Calculated elastic constant C44, estimated Vickers hardness and bulk modulus of crystals that contain aluminium

Calculated values of elastic constant C44, estimated Vickers hardness and bulk modulus are given below for 6 crystals that contain aluminium. All calculations used r2SCAN and were run in the unnamed code.

\begin{tabular}{lrrrr}
\hline
crystal & structure & C44 (GPa) & estimated Vickers hardness (GPa) & bulk modulus (GPa) \\
\hline
Al2PN & P-4m2 & 97 & 11.1 & 130 \\
Ga3AlAs4 & P-4m2 & 60 & 7.1 & 73 \\
AlIn5N6 & P31m & 59 & 9.9 & 151 \\
AlGaBAs3 & P3m1 & 50 & 8.4 & 85 \\
AlSb & zinc blende & 41 & 4.9 & 56 \\
AlAs & wurtzite & 36 & 6.6 & 76 \\
\hline
\end{tabular}

- A higher estimated Vickers hardness tends to go with a higher elastic constant C44, although not in every case.
- Compare AlIn5N6 with Ga3AlAs4: estimated Vickers hardness 9.9 GPa against 7.1 GPa, elastic constant C44 59 GPa against 60 GPa. Here the higher estimated Vickers hardness comes with a lower elastic constant C44, contrary to the tendency.
- Of the crystals listed, Al2PN has the highest elastic constant C44 (97 GPa) and AlAs the lowest (36 GPa).